## Maximum atomic spin moment and Fermi velocity of crystals that contain palladium

For 8 crystals that contain palladium, the maximum atomic spin moment and Fermi velocity were calculated with revPBE in FLEUR MaX-R8.1, and the table gathers the results. The structures themselves come from an earlier relaxation with PBE. Mean atomic masses are fixed by the formula alone and are not outputs of the calculations.

| crystal | mean atomic mass (u) | max. spin moment of an atom (μB) | mean Fermi velocity (×10⁵ m/s) |
|---|---|---|---|
| Ni2Pd (CdI2 type) | 75 | 0.793 | 2.5 |
| NiPd (R-3m) | 83 | 0.841 | 2.8 |
| NiPdPt2 (Pmmm) | 139 | 0.869 | 2.7 |
| CoNi2Pd (F-43m) | 71 | 2.050 | 2.4 |
| Fe3Pd (Cu3Au type) | 68 | 2.806 | 2.8 |
| FePd (P4/mmm) | 81 | 3.034 | 4.7 |
| Mn2CoPd (P4/mmm) | 69 | 3.515 | 3.7 |
| Mn2PdRh (P4/mmm) | 80 | 3.802 | 3.8 |

- No other crystal in the table reaches the maximum atomic spin moment of Mn2PdRh, 3.802 μB, and none falls below that of Ni2Pd, 0.793 μB.
- A larger maximum atomic spin moment generally goes with a higher Fermi velocity here, although individual crystals may not follow it.
- One pair that goes against it is CoNi2Pd and NiPd. Although CoNi2Pd has the larger maximum atomic spin moment, 2.050 μB compared with 0.841 μB, its Fermi velocity of 2.4 ×10⁵ m/s is lower than the 2.8 ×10⁵ m/s of NiPd.
- Those that contain nickel, 4 in all, reach a mean maximum atomic spin moment of 1.138 μB, while the remaining crystals average 3.289 μB.